Calculated band gap, electron affinity and ionisation energy of films with (11-20) faces that contain oxygen

We calculate the band gap, electron affinity and ionisation energy of 9 films with (11-20) faces that contain oxygen with HSE06@PBE in GPAW, and the table below gives the results. All structures have already been relaxed with PBEsol, and we use them as they are.

| crystal | crystal structure | film | band gap (eV) | electron affinity (eV) | ionisation energy (eV) |
|---|---|---|---|---|---|
| Y3Al3Se2O7(11-20) | – | 8 Å, Se at the surface | 3.79 | 3.8 | 7.620 |
| LiBiO3(11-20) | R-3c | 10.8 Å | 1.25 | 7.5 | 8.710 |
| MgO2(11-20) | R-3m | 6.3 Å | 4.42 | 1.7 | 6.158 |
| YAlO3(11-20) | R-3c | 7.9 Å | 5.66 | 2.1 | 7.740 |
| GaBiO3(11-20) | R3c | 11.0 Å | 3.58 | 3.8 | 7.331 |
| LiNbO3(11-20) | R-3 | 5.2 Å | 5.65 | 2.6 | 8.299 |
| AlAgO2(11-20) | R-3m | 8.6 Å | 2.79 | 3.4 | 6.173 |
| LaLuY2O6(11-20) | P3m1 | 5.5 Å | 4.06 | 1.2 | 5.304 |
| MgZnO2(11-20) | P3m1 | 4.9 Å | 3.98 | 3.2 | 7.150 |

YAlO3(11-20) has the largest band gap in the table, 5.66 eV, and LiBiO3(11-20) has the smallest band gap, 1.25 eV. In most cases, a larger band gap goes with a smaller electron affinity. YAlO3(11-20) and LaLuY2O6(11-20) go against this tendency. The band gap of YAlO3(11-20) is larger (5.66 eV against 4.06 eV), yet its electron affinity is larger (2.1 eV against 1.2 eV).